For 12 films that contain aluminium, the table gives the density of states near the Fermi level, band gap and surface energy as calculated with r2SCAN in GPAW.

| crystal | crystal structure | film | DOS within 0.2 eV of the Fermi level (states/eV per atom) | band gap (eV) | surface energy (J/m²) |
|---|---|---|---|---|---|
| Al2Cu(111) | antifluorite | 13.2 Å | 0.386 | 0.0 | 1.4 |
| AlRh3(0001) | P6_3/mmc | 6.5 Å | 1.143 | 0.0 | 1.9 |
| Ti2AlCu(001) | P2_1/m | 15.0 Å | 1.181 | 0.0 | 2.6 |
| AlCu3(100) | Pmmn | 6.3 Å | 0.401 | 0.0 | 1.5 |
| Al3NiCuPt(110) | P4mm | 8.4 Å | 0.322 | 0.0 | 1.2 |
| Zr3Al(0001) | P6_3/mmc | 5.0 Å | 1.865 | 0.0 | 1.8 |
| AlB2(11-20) | P6/mmm | 6.0 Å | 0.224 | 0.0 | 2.2 |
| Al2Pt(110) | antifluorite | 8.3 Å | 0.404 | 0.0 | 1.5 |
| NbAlN2(11-20) | R-3m | 4.3 Å | 0.298 | 0.0 | 2.9 |
| Al4CuRu(11-20) | R-3m | 4.1 Å | 0.697 | 0.0 | 1.5 |
| MnAl12(001) | Im-3 | 7.4 Å | 0.368 | 0.0 | 1.2 |
| BaAlSi(11-20) | P-6m2 | 8.6 Å | 0.549 | 0.0 | 0.9 |

Of the crystals in the table, NbAlN2(11-20) has the highest surface energy, 2.9 J/m², and BaAlSi(11-20) the lowest surface energy, 0.9 J/m². Knowing the surface energy of a crystal here says little about its density of states near the Fermi level.